This page collects 12 crystals that contain sodium together with their formation energy and net spin moment per atom, which we calculated with PBE using VASP. Note on the columns: the mean atomic mass follows from the formula alone and does not depend on the calculations.

\begin{tabular}{lrrrr}
\hline
crystal & structure & formation energy (eV/atom) & net moment per atom (μB) & mean atomic mass (u) \\
\hline
NaCr2Pd3 & Imma & 0.15 & 0.000 & 74.37 \\
NaNi3B & P6/mmm & -0.03 & 0.000 & 41.98 \\
NaLiNi6Ge4 & Immm & -0.26 & 0.000 & 56.05 \\
K6Na3MnSb4 & P6\_3/mmc & -0.37 & 0.000 & 60.40 \\
Na3VSb2Cl2 & Fmm2 & -0.66 & 0.250 & 54.29 \\
Na3Ca3NiAs4 & P6\_3mc & -0.73 & 0.000 & 49.78 \\
NaLiFe4O6 & P-3m1 & -1.28 & 1.500 & 29.11 \\
Na2CoSnO4 & C2/m & -1.44 & 0.375 & 35.95 \\
NaCoF3 & Cmcm & -2.12 & 0.600 & 27.78 \\
NaFeF3 & Cmcm & -2.25 & 0.800 & 27.17 \\
Na4CrPtF12 & R-3m & -2.29 & 0.111 & 31.50 \\
NaNdO2 & I4\_1/amd & -2.63 & 0.750 & 49.81 \\
\hline
\end{tabular}

- Looking at the formation energy, the values span from -2.63 eV/atom for NaNdO2 to 0.15 eV/atom for NaCr2Pd3.
- There is a general tendency for the net spin moment per atom to be smaller in crystals whose formation energy is higher, with some exceptions.
- One exception to this is NaLiFe4O6, which has a higher formation energy than Na4CrPtF12 (-1.28 eV/atom against -2.29 eV/atom), yet its net spin moment per atom of 1.500 μB is larger than the 0.111 μB of Na4CrPtF12.
- The 3 crystals that contain fluorine have a mean formation energy of -2.22 eV/atom, while the others average -0.81 eV/atom.